Calculated mean nearest-neighbour distance, density and density of states near the Fermi level, crystals of space group C2/m

11 crystals of space group C2/m, each with its mean nearest-neighbour distance, density and density of states near the Fermi level. The numbers come from my PBEsol calculations in Quantum ESPRESSO.

```json
[
  {"crystal": "PtRu2", "mean nearest-neighbour distance (Å)": 2.6125, "density (g/cm³)": 15.86, "DOS within 0.2 eV of the Fermi level (states/eV per atom)": 0.9},
  {"crystal": "HfTa2CrW2", "mean nearest-neighbour distance (Å)": 2.6976, "density (g/cm³)": 15.82, "DOS within 0.2 eV of the Fermi level (states/eV per atom)": 0.5},
  {"crystal": "TaNbN2", "mean nearest-neighbour distance (Å)": 2.1857, "density (g/cm³)": 12.02, "DOS within 0.2 eV of the Fermi level (states/eV per atom)": 0.2},
  {"crystal": "HfNbN2", "mean nearest-neighbour distance (Å)": 2.1857, "density (g/cm³)": 11.29, "DOS within 0.2 eV of the Fermi level (states/eV per atom)": 0.2},
  {"crystal": "HfGeN2", "mean nearest-neighbour distance (Å)": 2.0088, "density (g/cm³)": 8.84, "DOS within 0.2 eV of the Fermi level (states/eV per atom)": 0.1},
  {"crystal": "Zr2HfTiN4", "mean nearest-neighbour distance (Å)": 2.1977, "density (g/cm³)": 8.69, "DOS within 0.2 eV of the Fermi level (states/eV per atom)": 0.4},
  {"crystal": "In2Cu", "mean nearest-neighbour distance (Å)": 2.6868, "density (g/cm³)": 8.18, "DOS within 0.2 eV of the Fermi level (states/eV per atom)": 0.3},
  {"crystal": "BaBiO3", "mean nearest-neighbour distance (Å)": 2.2626, "density (g/cm³)": 7.95, "DOS within 0.2 eV of the Fermi level (states/eV per atom)": 0.1},
  {"crystal": "Zr6AlSb", "mean nearest-neighbour distance (Å)": 2.9994, "density (g/cm³)": 6.85, "DOS within 0.2 eV of the Fermi level (states/eV per atom)": 1.1},
  {"crystal": "Al4Ni3", "mean nearest-neighbour distance (Å)": 2.3937, "density (g/cm³)": 4.81, "DOS within 0.2 eV of the Fermi level (states/eV per atom)": 0.5},
  {"crystal": "Al4NiCu", "mean nearest-neighbour distance (Å)": 2.5929, "density (g/cm³)": 4.67, "DOS within 0.2 eV of the Fermi level (states/eV per atom)": 0.4}
]
```

Averaged over the 3 crystals that contain aluminium, the density of states near the Fermi level is 0.7 states/eV per atom. For the others it is 0.3 states/eV per atom. Crystals with a higher density of states near the Fermi level mostly have a larger mean nearest-neighbour distance too. One exception: Al4Ni3 has a higher density of states near the Fermi level than In2Cu, 0.5 states/eV per atom against 0.3 states/eV per atom, but its mean nearest-neighbour distance is smaller, 2.3937 Å against 2.6868 Å. A further case is TaNbN2 and BaBiO3. TaNbN2 has a higher density of states near the Fermi level than BaBiO3 (0.2 states/eV per atom vs. 0.1 states/eV per atom), while its mean nearest-neighbour distance is smaller (2.1857 Å vs. 2.2626 Å).